Each row is one of 15 crystals of space group I-42d, with its band gap and Debye temperature as calculated with r2SCAN in GPAW.

| crystal | band gap (eV) | elastic Debye temperature (K) |
|---|---|---|
| GaAuTe2 | 0.000 | 184.7 |
| TlAgS2 | 0.000 | 163.9 |
| CdSnAs2 | 0.000 | 234.2 |
| CdSnSb2 | 0.000 | 192.9 |
| GaInAs2 | 0.462 | 293.2 |
| GaAgTe2 | 0.755 | 188.1 |
| AlAuTe2 | 0.756 | 190.5 |
| CdSnP2 | 0.790 | 291.5 |
| Ga2GeSe | 0.846 | 304.8 |
| Ga2GeS | 1.175 | 340.2 |
| CdGeP2 | 1.214 | 344.0 |
| ZnCdSe2 | 1.362 | 226.7 |
| GaAlAs2 | 1.798 | 372.6 |
| SnS2 | 2.353 | 166.7 |
| NaAlTe2 | 2.865 | 150.4 |

Knowing the Debye temperature of one of these crystals wouldn't let us guess its band gap with any confidence. Split the table into the 3 crystals that contain aluminium and the others, and the mean band gap is 1.806 eV for the first group and 0.746 eV for the second. Similar Debye temperature doesn't mean similar band gap, as TlAgS2 (163.9 K) and SnS2 (166.7 K) show with a band gap of 0.000 eV and 2.353 eV respectively.